## Table of band gaps for crystals of three elements

For this table I ran GPAW 26.7.0 with GLLB-SC on 14 crystals of three elements and took their band gaps from the output. The atomic positions and cells were taken from a prior PBEsol relaxation. The mean atomic mass I list is simply worked out from the formula of each crystal.

```
crystal   structure  band gap (eV)  mean atomic mass (u)
ZrSi5N8          Pm            4.7                    25
CaZnF4         Cmmm            9.0                    30
CaZnO2        P-4m2            3.0                    34
SnSiO4         P6_3            6.2                    35
AgHF2          R-3m            4.5                    37
MgZn5S6        P31m            4.1                    45
ZrSO          P2_13            4.3                    46
ScInN2         R-3m            3.6                    47
Li3AuS2        Ibam            4.1                    47
NaTaN2         R-3m            2.6                    58
GeSeS    I2_12_12_1            2.9                    61
PbZrO3         Cmcm            4.0                    69
Sr2PBr         R-3m            3.3                    72
MgZnTe2      P6_3mc            2.3                    86
```

Of all the crystals here, CaZnF4 has the largest band gap, 9.0 eV, and MgZnTe2 the smallest band gap, 2.3 eV. As far as I can see, band gap tends to drop as mean atomic mass rises in this set. I'd point out Li3AuS2 and CaZnO2 as a counterexample. Li3AuS2 has a mean atomic mass of 47 u and CaZnO2 one of 34 u, while their band gaps are 4.1 eV and 3.0 eV, so the band gap of Li3AuS2 is larger. I see this again for Sr2PBr against NaTaN2. The values of 72 u and 58 u make Sr2PBr the one with the higher mean atomic mass, whereas its band gap, at 3.3 eV, is larger than the value for NaTaN2, 2.6 eV.